The table contains 17 crystals of four elements together with their density, Poisson's ratio and shear modulus, which were calculated with PET-MAD-S 1.6+D3(BJ) in UPET. The mean atomic mass in the table was not a result of the calculations but followed directly from the formula of each crystal.

\begin{tabular}{lrrrrr}
\hline
crystal & structure & density (g/cm³) & Poisson's ratio & shear modulus (GPa) & mean atomic mass (u) \\
\hline
Al2GaBN4 & I-42m & 4.279 & 0.2277 & 151.6 & 24 \\
SiGeSn2O8 & Cmmm & 6.325 & 0.2740 & 128.9 & 39 \\
LiWAsO6 & Imma & 5.079 & 0.2109 & 99.7 & 40 \\
HfTi2Si3C6 & Cm & 4.965 & 0.3024 & 85.5 & 36 \\
Sc3Ga3WO12 & R3 & 5.849 & 0.3023 & 74.8 & 38 \\
LiTiAlPd & F-43m & 5.526 & 0.2676 & 65.2 & 47 \\
Y4AlGa3N8 & Pm & 4.970 & 0.3718 & 33.1 & 44 \\
PtSnSe2S2 & C2/m & 6.466 & 0.2509 & 24.9 & 89 \\
AlGa3TlSb5 & R3m & 5.780 & 0.2838 & 24.2 & 105 \\
Hf2TiSnS8 & Cm & 4.958 & 0.2382 & 23.2 & 65 \\
Li2GaInS4 & I-42m & 3.269 & 0.3017 & 22.1 & 41 \\
ZrSn3Se2S6 & C2/m & 4.648 & 0.2741 & 19.2 & 66 \\
BiSb3Te2Se4 & Cm & 6.496 & 0.2709 & 18.8 & 115 \\
Ga12Te9Se2S & P31m & 5.281 & 0.2381 & 17.6 & 91 \\
Bi2S2BrCl & Pmn2\_1 & 6.215 & 0.2817 & 12.2 & 100 \\
K4Ag2BiAs & Amm2 & 4.309 & 0.3251 & 8.3 & 82 \\
Cs2MgCdBr6 & P-3m1 & 4.450 & 0.3361 & 6.0 & 88 \\
\hline
\end{tabular}

At the top end, the shear modulus of Al2GaBN4 was 151.6 GPa. At the bottom end was Cs2MgCdBr6, with a shear modulus of 6.0 GPa. I found that a higher shear modulus usually went together with a lower mean atomic mass. The trend was broken by AlGa3TlSb5 and K4Ag2BiAs: although the shear modulus of AlGa3TlSb5 (24.2 GPa) was higher than that of K4Ag2BiAs (8.3 GPa), its mean atomic mass (105 u) was higher than that of K4Ag2BiAs (82 u). The 3 crystals that contain oxygen had a mean shear modulus of 101.1 GPa, while the mean for the remaining crystals was 36.6 GPa.